**Table of mean nearest-neighbour distance and net spin moment per atom for crystals that contain copper**

The table below lists the mean nearest-neighbour distance and net spin moment per atom of 8 crystals that contain copper, as calculated with vdW-DF-C09 in SIESTA 5.4.2.

<table>
<tr><th>crystal</th><th>mean nearest-neighbour distance (Å)</th><th>net moment per atom (μB)</th></tr>
<tr><td>Zn5CuO6 (P3m1)</td><td>1.964</td><td>0.00</td></tr>
<tr><td>Na4CuPdF8 (P-1)</td><td>2.053</td><td>0.07</td></tr>
<tr><td>Na2CuF4 (P2_1/c)</td><td>2.035</td><td>0.14</td></tr>
<tr><td>CoCu3 (P4/mmm)</td><td>2.453</td><td>0.33</td></tr>
<tr><td>CoCu (Cmmm)</td><td>2.404</td><td>0.75</td></tr>
<tr><td>MnAlCu2 (Heusler)</td><td>2.528</td><td>0.85</td></tr>
<tr><td>Co2NiCu (Pmm2)</td><td>2.450</td><td>0.94</td></tr>
<tr><td>Mn3CuAu2Sn2 (Amm2)</td><td>2.734</td><td>1.18</td></tr>
</table>

As the mean nearest-neighbour distance increases, the net spin moment per atom mostly increases too. Na4CuPdF8 and Na2CuF4 form an exception: with mean nearest-neighbour distance values of 2.053 Å and 2.035 Å, the net spin moment per atom of Na4CuPdF8 (0.07 μB) is smaller than that of Na2CuF4 (0.14 μB). With mean nearest-neighbour distance values of 2.453 Å and 2.450 Å, CoCu3 and Co2NiCu are close in this respect. Their net spin moments per atom, 0.33 μB and 0.94 μB, are not.